**A survey of point defects in crystals that contain aluminium by calculated maximum gap near the Fermi level and maximum shift of a host atom**

The table below collects the calculated maximum gap near the Fermi level and maximum shift of a host atom of 9 point defects in crystals that contain aluminium, obtained with LDA in Quantum ESPRESSO 7.5.

```
crystal,crystal structure,defect,max. gap near the Fermi level (eV),max. shift of a host atom (Å)
AlSb,zinc blende,"O interstitial, cell of 33 atoms",1.04,0.7
Al2CdS4,spinel,"Al interstitial, cell of 29 atoms",0.96,1.7
AlGaIn2O6,P-6m2,"Al interstitial, cell of 31 atoms",2.16,0.8
Sc2AlN3,C2/m,"H interstitial, cell of 37 atoms",0.24,0.3
AlBN2,P-4m2,"Al vacancy, −1.2% biaxial strain in the (001) plane, cell of 63 atoms",2.52,0.2
Ga3AlN4,Cmm2,"Al vacancy, +1% biaxial strain in the (110) plane, cell of 31 atoms",1.84,0.3
ScAlInN3,P3m1,"N vacancy (next to 3 Al and 3 In), cell of 23 atoms",0.92,0.1
AlGaIn4N6,P3m1,"Al interstitial, cell of 37 atoms",0.54,0.5
ScAlN2,R-3m,"Sc vacancy, +2% biaxial strain in the (0001) plane, cell of 31 atoms",0.83,0.1
```

The maximum gap near the Fermi level ranges from 0.24 eV for the H interstitial in Sc2AlN3 to 2.52 eV for the Al vacancy in AlBN2. Across these crystals, the maximum gap near the Fermi level does not follow the maximum shift of a host atom in any evident way. Averaged over the 3 crystals that contain scandium, the maximum gap near the Fermi level comes to 0.66 eV, while the others average 1.51 eV.